Values of product of resistivity and mean free path and c-axis Drude plasma energy are given for 9 crystals of space group I4/mmm. They were obtained from PBEsol calculations run in VASP 6.6.1. The mean atomic mass is fixed by the formula and does not depend on the calculations.

| crystal | mean atomic mass (u) | resistivity × mean free path (×10⁻¹⁶ Ω m²) | c-axis Drude plasma energy (eV) |
|---|---|---|---|
| Pt2Si | 139.41 | 10.932 | 9.1 |
| Ni3Sn | 73.70 | 9.250 | 6.3 |
| FeNi2 | 57.74 | 6.765 | 5.4 |
| YPd2B2C | 55.90 | 10.399 | 5.3 |
| Zr3CN2 | 52.28 | 10.194 | 5.3 |
| YCo2Si2 | 52.59 | 13.864 | 4.8 |
| VPd3 | 92.55 | 11.153 | 3.7 |
| MoGe2 | 80.40 | 35.764 | 3.1 |
| TlCu2S2 | 79.12 | 19.848 | 2.1 |

A higher c-axis Drude plasma energy mostly goes with a smaller product of resistivity and mean free path in these crystals. The trend does not hold for Pt2Si relative to FeNi2: c-axis Drude plasma energy 9.1 eV against 5.4 eV, product of resistivity and mean free path 10.932 ×10⁻¹⁶ Ω m² against 6.765 ×10⁻¹⁶ Ω m². The crystal with the higher c-axis Drude plasma energy thus has the larger product of resistivity and mean free path. Extremes of product of resistivity and mean free path: maximum 35.764 ×10⁻¹⁶ Ω m² (MoGe2), minimum 6.765 ×10⁻¹⁶ Ω m² (FeNi2).